We calculated the minimum direct gaps of 9 crystals that contain germanium with WC as implemented in GPAW 26.7.0, and the values are collected in the table. The geometries used here were taken from earlier relaxations with HSE06. The mean atomic mass column was determined from the composition alone and did not depend on the calculations.

| crystal | structure | mean atomic mass (u) | minimum direct gap (eV) |
|---|---|---|---|
| Ge2Bi2Te5 | Cm | 133.47 | 0.334 |
| ZnGeP2 | I-42d | 49.99 | 1.294 |
| SrGeF6 | Fm-3m | 34.28 | 6.264 |
| Nb2Co2SiGe | P-4m2 | 67.40 | 1.235 |
| SiGeO4 | I-4 | 27.45 | 5.249 |
| CaGe2O5 | C2/c | 33.17 | 2.767 |
| SiGeO4 | P2_1 | 27.45 | 3.946 |
| In2Ge2O7 | C2/m | 44.26 | 2.069 |
| GeS2 | I-42d | 45.58 | 2.719 |

On the whole, the minimum direct gap and the mean atomic mass moved in opposite directions: crystals whose minimum direct gap was larger mostly had a lower mean atomic mass. An exception was SrGeF6, whose minimum direct gap of 6.264 eV exceeded the 3.946 eV of SiGeO4 (P2_1), while its mean atomic mass of 34.28 u was higher than the 27.45 u of SiGeO4 (P2_1). The minimum direct gap was largest for SrGeF6 (6.264 eV) and smallest for Ge2Bi2Te5 (0.334 eV).